All values in the table were calculated with PBE in VASP 6.6.1 and give the distance to the site's neighbours and density of states near the Fermi level of 14 point defects in crystals that contain carbon.

| crystal | crystal structure | defect | mean distance to neighbours (Å) | DOS within 0.4 eV of the Fermi level (states/eV per atom) |
|---|---|---|---|---|
| Ti4CN3 | R-3m | 8.33% O | 2.21 | 0.379 |
| Ti3AlC2 | P6_3/mmc | 25% B | 2.21 | 0.460 |
| TiC | rock salt | B-doped, cell of 54 atoms | 2.21 | 0.170 |
| HfTiC2 | R-3m | 25% Nb | 2.25 | 0.193 |
| Hf2CN | Pm | 16.7% V | 2.25 | 0.324 |
| TaNbC | P3m1 | Zr-doped, cell of 27 atoms | 2.27 | 0.412 |
| NbC | rock salt | 6.25% Sn | 2.28 | 0.378 |
| HfNbC2 | R-3m | N-doped, cell of 28 atoms | 2.30 | 0.314 |
| HfTa2NbC4 | Cmmm | 25% Zr | 2.31 | 0.303 |
| TiMo3CN3 | P3m1 | 16.7% F | 2.32 | 0.454 |
| V3C2F | P-4m2 | 8.33% Sn | 2.40 | 0.780 |
| Hf4C3N | P4/mmm | Cl-doped, +1.6% biaxial strain in the (001) plane, cell of 32 atoms | 2.53 | 0.191 |
| Zr2Hf3C5 | R-3m | 20% P | 2.64 | 0.176 |
| Nb2AlC | R-3m | 14.3% Ga | 3.05 | 0.536 |

In this set, the distance to the site's neighbours does not follow the density of states near the Fermi level in any clear way. Of all entries, V3C2F with 8.33% Sn has the highest density of states near the Fermi level and B-doped TiC the lowest density of states near the Fermi level, with 0.780 states/eV per atom and 0.170 states/eV per atom. For the 6 crystals that contain hafnium, the mean density of states near the Fermi level is 0.250 states/eV per atom, compared with 0.446 states/eV per atom for the rest.